The table lists 8 crystals with the spinel structure with their density and lattice parameter a, calculated with PET-MAD-S 1.6+D3(BJ) in UPET. The formula alone fixes the mean atomic mass, so this column is not a calculated result.

```
crystal  density (g/cm³)   a (Å)  mean atomic mass (u)
In2CdS4              4.9  10.854                 67.18
Ga2CdS4              4.5  10.359                 54.30
MgGa2O4              5.3   8.319                 32.54
MgSc2S4              2.7  10.606                 34.64
Al2CdS4              3.6  10.249                 42.09
ZnCo2S4              4.8   9.522                 44.50
MgSc2O4              3.6   8.716                 25.46
Sc2CdS4              3.6  10.717                 47.22
```

The mean atomic mass and the lattice parameter a tend to rise together: a higher mean atomic mass usually means a larger lattice parameter a. For ZnCo2S4 and MgSc2S4, the mean atomic mass is 44.50 u and 34.64 u, and the lattice parameter a is 9.522 Å and 10.606 Å. Here the crystal with the higher mean atomic mass has the smaller lattice parameter a, against the tendency. In2CdS4 has the largest lattice parameter a in the table, 10.854 Å, and MgGa2O4 the smallest, 8.319 Å.